Films with (001) faces that contain oxygen: computed ionisation energy, electron affinity and minimum direct gap

Using VASP with PW91, the ionisation energy, electron affinity and minimum direct gap were calculated for 9 films with (001) faces that contain oxygen, and the table below gives the values. The crystal structures had been relaxed beforehand with PBE.

| crystal | crystal structure | film | ionisation energy (eV) | electron affinity (eV) | minimum direct gap (eV) |
|---|---|---|---|---|---|
| Ba2HfO4(001) | I4/mmm | 20.4 Å | 3.7 | 1.010 | 2.88 |
| MgHf2O5(001) | Cmcm | 10.5 Å | 5.5 | 1.955 | 3.78 |
| LuScO3(001) | C2/m | 5.9 Å | 6.0 | 2.303 | 3.74 |
| HfO2(001) | I4_1/amd | 13.2 Å | 5.9 | 2.480 | 3.59 |
| ZrO2(001) | I4_1/amd | 13.5 Å | 6.0 | 2.872 | 3.24 |
| Al2O3(001) | C2/m | 22.0 Å | 6.6 | 3.800 | 2.82 |
| TiO2(001) | rutile | 5.9 Å | 7.0 | 4.273 | 2.68 |
| SiO2(001) | P4_12_12 | 7.1 Å | 8.2 | 4.728 | 3.49 |
| GeO2(001) | P4_12_12 | 7.3 Å | 8.1 | 6.199 | 1.93 |

At one end of the range lies GeO2(001), with an electron affinity of 6.199 eV. At the other lies Ba2HfO4(001), with 1.010 eV. In most cases, a crystal with a higher ionisation energy also has a larger electron affinity.

LuScO3(001) and HfO2(001) run against this tendency: the ionisation energy of LuScO3(001) is higher (6.0 eV against 5.9 eV), yet its electron affinity is smaller (2.303 eV against 2.480 eV). Taken on their own, the 3 crystals that contain hafnium give a mean electron affinity of 1.815 eV, against 4.029 eV for the rest.